Calculated ionisation energy, band gap and surface energy of films with (11-20) faces

Below are calculated values of ionisation energy, band gap and surface energy for 12 films with (11-20) faces. All calculations used PBEsol in VASP.

```
crystal	crystal structure	film	ionisation energy (eV)	band gap (eV)	surface energy (J/m²)
MgZnSe2(11-20)	R3m	8.2 Å	6.0	2.26	0.4
Al2InAsN2(11-20)	P3m1	3.5 Å	5.6	1.78	0.6
In3AsPN(11-20)	P3m1	4.0 Å	5.4	1.53	0.4
ScCuS2(11-20)	P3m1	3.7 Å	5.3	1.58	0.6
Sc2O3(11-20)	R3m	6.8 Å	5.3	3.20	1.2
ZnSiN2(11-20)	P3m1	7.6 Å	5.2	1.09	1.2
In2PN(11-20)	P3m1	5.7 Å	5.2	0.58	0.6
AlInAsP(11-20)	R3m	16.3 Å	5.0	0.85	0.6
Sc2AlGaN4(11-20)	P3m1	5.0 Å	4.4	1.70	1.7
PbHCl(11-20)	P6_3/mmc	7.8 Å	4.4	0.86	0.2
SrCa4S5(11-20)	R-3m	6.1 Å	4.0	1.44	1.0
Sc3C2F(11-20)	P-3m1	8.3 Å	3.3	0.33	2.2
```

The band gap ranges from 0.33 eV for Sc3C2F(11-20) to 3.20 eV for Sc2O3(11-20). Most crystals with a higher ionisation energy also show a larger band gap. Compare In2PN(11-20) and SrCa4S5(11-20). The ionisation energy is 5.2 eV for In2PN(11-20) and 4.0 eV for SrCa4S5(11-20), and the band gap is 0.58 eV for In2PN(11-20) and 1.44 eV for SrCa4S5(11-20). The crystal with the higher ionisation energy thus has the smaller band gap, against the tendency. The ionisation energy of Sc2O3(11-20), 5.3 eV, is close to that of ZnSiN2(11-20), 5.2 eV. Their band gaps differ clearly: 3.20 eV against 1.09 eV.